### Calculated minimum optical phonon frequency, volume per atom and density of crystals that contain silver

The following table holds results for 20 crystals that contain silver, namely their minimum optical phonon frequency, volume per atom and density. These were computed with EAM in LAMMPS.

| crystal | structure | min. optical phonon at Γ (cm⁻¹) | volume per atom (Å³) | density (g/cm³) |
|---|---|---|---|---|
| CoAg2 | fluorite | 137.94 | 17.7 | 8.6 |
| Ta3Ag | Cu3Au type | 93.43 | 18.0 | 15.0 |
| Ag2Mo | Immm | 86.21 | 17.3 | 10.0 |
| Ni2AgAu | Pmm2 | 67.96 | 14.4 | 12.2 |
| TiCu4Ag | F-43m | 56.98 | 13.9 | 8.2 |
| CoCuAg2 | Ama2 | 67.28 | 14.6 | 9.6 |
| ZrAg5 | F-43m | -31.82 | 18.3 | 9.6 |
| AlCoAg | half-Heusler | 175.45 | 17.5 | 6.1 |
| Cu3Ag2Pt | Cm | 64.26 | 14.2 | 11.7 |
| AgMo | R-3m | 78.03 | 17.4 | 9.7 |
| AgMo7 | Im-3m | 130.43 | 15.9 | 10.1 |
| AgAu2Pt3 | Amm2 | 52.95 | 15.9 | 19.0 |
| Co9Ag | Amm2 | 119.29 | 11.8 | 9.0 |
| CuAg2 | I4/mcm | 63.70 | 16.0 | 9.7 |
| AgAu2 | Immm | 68.94 | 16.8 | 16.6 |
| Al2CoAg | R3m | 79.82 | 15.3 | 6.0 |
| Al3Ag2 | P-3m1 | 52.78 | 19.3 | 5.1 |
| Co2Ag | I4/mcm | -98.97 | 14.5 | 8.6 |
| AgMo | Cmme | 29.55 | 16.8 | 10.1 |
| AlCuAg | half-Heusler | 171.44 | 17.5 | 6.3 |

Looking at the minimum optical phonon frequency column, AlCoAg comes out on top with 175.45 cm⁻¹ and Co2Ag at the bottom with -98.97 cm⁻¹. There is no clear connection here between the volume per atom and the minimum optical phonon frequency. For Ni2AgAu the volume per atom is 14.4 Å³, and for Co2Ag it is 14.5 Å³, which is almost the same. The minimum optical phonon frequency, on the other hand, is 67.96 cm⁻¹ for Ni2AgAu and -98.97 cm⁻¹ for Co2Ag. Taken together, the 4 crystals in the table that contain aluminium have a mean minimum optical phonon frequency of 119.87 cm⁻¹. For the other crystals, the mean is 61.63 cm⁻¹.

Negative entries in the phonon frequency table represent imaginary frequencies. Where such a value appears, the structure is not stable in the form given.